Here we collect the change in volume per atom and distance to the site's neighbours of 7 point defects in crystals that contain scandium. Every value was calculated with PET-OMAD-S, using UPET.

```
crystal    crystal structure                      defect  change in volume (%)  mean distance to neighbours (Å)
Sc                       fcc  Ag-doped, cell of 27 atoms                 -1.68                            3.174
Mg3Sc             Cu3Au type  Cd-doped, cell of 32 atoms                 -0.60                            3.137
Sc9Al3O2               P-3m1  Sn-doped, cell of 28 atoms                  0.51                            3.102
Sc4Ge3                 I-43d                    16.7% Sn                  2.94                            2.942
LiScSn          half-Heusler  Zn-doped, cell of 24 atoms                  0.10                            2.733
Sc3AlInN5               I4mm                       20% C                  2.77                            2.311
ScAl2N3                 Immm  Sn-doped, cell of 30 atoms                  3.00                            2.173
```

On the whole, crystals with a larger change in volume per atom have a smaller distance to the site's neighbours, though not every pair follows this. Sn-doped Sc9Al3O2 goes against this: its change in volume per atom is larger than that of Zn-doped LiScSn (0.51 % against 0.10 %), yet its distance to the site's neighbours is larger (3.102 Å against 2.733 Å).